For 9 crystals of space group Amm2, we collect here the Fermi velocity, formation energy and density of states near the Fermi level as calculated with r2SCAN using VASP. Only the mean atomic mass is not computed here. It is fixed by the formula of each crystal.

| crystal | mean atomic mass (u) | mean Fermi velocity (×10⁵ m/s) | formation energy (eV/atom) | DOS within 0.2 eV of the Fermi level (states/eV per atom) |
|---|---|---|---|---|
| InAlSb2 | 96 | 7.49 | 0.025 | 0.42 |
| ZrNbPt2 | 144 | 4.00 | -0.839 | 0.53 |
| YNbCoAu | 109 | 3.84 | -0.144 | 0.46 |
| TiVB2 | 30 | 3.83 | -0.890 | 0.45 |
| VCrB2 | 31 | 3.62 | -0.655 | 0.52 |
| ZrNbAg2 | 100 | 3.47 | 0.166 | 0.87 |
| ZrNbAu2 | 145 | 2.89 | -0.245 | 1.06 |
| ZrNbFe2 | 74 | 2.47 | 0.246 | 1.01 |
| ZrNbCu2 | 78 | 2.10 | 0.034 | 0.85 |

Among these crystals, InAlSb2 has the highest Fermi velocity at 7.49 ×10⁵ m/s, while ZrNbCu2 has the lowest at 2.10 ×10⁵ m/s. In this set the Fermi velocity and the density of states near the Fermi level pull in opposite directions: where the Fermi velocity is higher, the density of states near the Fermi level is mostly lower. Still, there are departures from the trend, such as ZrNbPt2 and TiVB2. Here ZrNbPt2 has the higher Fermi velocity, at 4.00 ×10⁵ m/s against 3.83 ×10⁵ m/s, while its density of states near the Fermi level is higher, at 0.53 states/eV per atom against 0.45 states/eV per atom. Moving one element down its group does not shift the Fermi velocity the same way at every step, as the series ZrNbCu2 2.10 ×10⁵ m/s, ZrNbAg2 3.47 ×10⁵ m/s, ZrNbAu2 2.89 ×10⁵ m/s shows. Of the crystals in the table, 6 contain niobium. Their mean Fermi velocity is 3.13 ×10⁵ m/s, against 4.98 ×10⁵ m/s for the others.